## Selected films that contain cobalt and their calculated density of states near the Fermi level and net spin moment per atom

The following table presents the density of states near the Fermi level and net spin moment per atom of 11 films that contain cobalt, as calculated with LDA using SIESTA 5.4.2. Prior to these calculations, the structures were relaxed with PBEsol.

\begin{tabular}{lrrrr}
\hline
crystal & crystal structure & film & DOS within 0.2 eV of the Fermi level (states/eV per atom) & net moment per atom (μB) \\
\hline
AlCoRu(001) & Cmcm & 4.2 Å & 1.69 & 0.512 \\
CoRh(11-20) & WC type & 9.2 Å & 1.68 & 1.204 \\
Co2Sb(100) & P4/nmm & 7.4 Å & 1.41 & 0.676 \\
FeCoNi(11-20) & P3m1 & 6.1 Å & 1.27 & 1.673 \\
Fe2Co(100) & Fmmm & 5.6 Å & 1.22 & 2.335 \\
CoRu3Mo3(11-20) & R3m & 6.7 Å & 1.21 & 0.097 \\
Co4NiPd2(100) & – & 10 Å, Ni at the surface & 1.20 & 1.178 \\
CoPd(100) & Pmmn & 7.9 Å & 1.14 & 1.117 \\
FeCo2Pd2(100) & C2/m & 10.9 Å & 1.09 & 1.395 \\
FeCoNi2(110) & Pmmm & 6.0 Å & 1.00 & 1.416 \\
MnCoGe2(100) & C2/m & 5.5 Å & 0.74 & 0.849 \\
\hline
\end{tabular}

- The net spin moment per atom does not follow the density of states near the Fermi level in any recognizable way across the crystals listed.
- The density of states near the Fermi level ranges from 0.74 states/eV per atom for MnCoGe2(100) to 1.69 states/eV per atom for AlCoRu(001).
- The crystals CoRu3Mo3(11-20) and Co4NiPd2(100) are almost equal in density of states near the Fermi level (1.21 states/eV per atom and 1.20 states/eV per atom) but distinctly different in net spin moment per atom (0.097 μB and 1.178 μB).